We calculated the net spin moment per atom and degree of spin polarisation near the Fermi level of 9 crystals of two elements with PBE, using GPAW 26.7.0. The results are listed below. Structure relaxation was done separately, with PBEsol, before these runs.

```
crystal           net moment per atom (μB)  degree of spin polarisation (%)
Ni2Pt (P-3m1)                         0.56                            74.89
FeB (Cmcm)                            0.59                            50.98
Fe4N (Pm-3m)                          1.67                            36.00
MnBi (NiAs type)                      1.70                             5.19
CrSb2 (Pnnm)                          0.67                            92.44
Ni3Pt (Cmmm)                          0.55                            68.46
YNi5 (P6/mmm)                         0.24                            24.49
Ni4N (Pm-3m)                          0.27                            44.70
TiSn (P6_3mc)                         0.42                             0.05
```

The net spin moment per atom is largest for MnBi, at 1.70 μB, and smallest for YNi5, at 0.24 μB. No clear trend links the net spin moment per atom to the degree of spin polarisation near the Fermi level across these crystals.